Below are 6 crystals of three elements with their density and mean nearest-neighbour distance, as calculated using UPET with PET-MAD-S 1.6+D3(BJ). No calculation is behind the mean atomic mass. It is fixed by the formula.

| crystal | density (g/cm³) | mean atomic mass (u) | mean nearest-neighbour distance (Å) |
|---|---|---|---|
| BiAsO4 (I4_1/a) | 7.70 | 58 | 1.82 |
| GaInSe2 (P6_3mc) | 5.29 | 86 | 2.56 |
| Si3Ge3N8 (P-6) | 4.39 | 30 | 1.76 |
| Si3Ge3N8 (Pm) | 4.38 | 30 | 1.75 |
| Zr2Br7Cl (P1) | 4.08 | 78 | 2.53 |
| Cs2PdCl6 (Fm-3m) | 3.70 | 65 | 2.62 |

As a general tendency, a higher mean atomic mass goes with a larger mean nearest-neighbour distance in this table. Compare GaInSe2 with Cs2PdCl6. The mean atomic mass of GaInSe2 is higher (86 u against 65 u), yet its mean nearest-neighbour distance (2.56 Å) is smaller than that of Cs2PdCl6 (2.62 Å). The largest mean nearest-neighbour distance in the table belongs to Cs2PdCl6 (2.62 Å), the smallest to Si3Ge3N8 (Pm) (1.75 Å).